**Comparison of crystals of space group R3m by shear modulus and elastic constant C11**

We calculated the shear modulus and elastic constant C11 of 18 crystals of space group R3m with PET-OMat-S in UPET 0.3.1 and list the results below.

| crystal | shear modulus (GPa) | C11 (GPa) |
|---|---|---|
| GeSn4Te4S | 12 | 55 |
| SrMgTeSe | 20 | 65 |
| AlIn6Sb5As2 | 20 | 71 |
| Zn4CdSe3S2 | 26 | 96 |
| Ga7Sb4P3 | 32 | 98 |
| Al5Sb3AsP | 32 | 102 |
| Zn2NiAuGe2 | 18 | 116 |
| SrTiNi2Bi2 | 33 | 121 |
| ScIn3B3 | 40 | 123 |
| NbInCS | 45 | 177 |
| TiCoPt3Si10 | 39 | 185 |
| Al2NiCu4 | 44 | 186 |
| HfMoSiC | 40 | 249 |
| Ta2CoNiSi2 | 92 | 316 |
| CoCu2Pt2 | 76 | 332 |
| GaBN2 | 121 | 344 |
| Ta3Co7W3 | 108 | 393 |
| Zr2W2C3 | 102 | 417 |

GaBN2 has the highest shear modulus in the table, at 121 GPa, and GeSn4Te4S the lowest, at 12 GPa. Crystals with a higher shear modulus tend to have a higher elastic constant C11 as well. Compared with Zn2NiAuGe2, Zn4CdSe3S2 has a higher shear modulus (26 GPa against 18 GPa) but a lower elastic constant C11 (96 GPa against 116 GPa), contrary to the trend. The calculations leave open whether each of these crystals can be made, and several exist only as theoretical structures.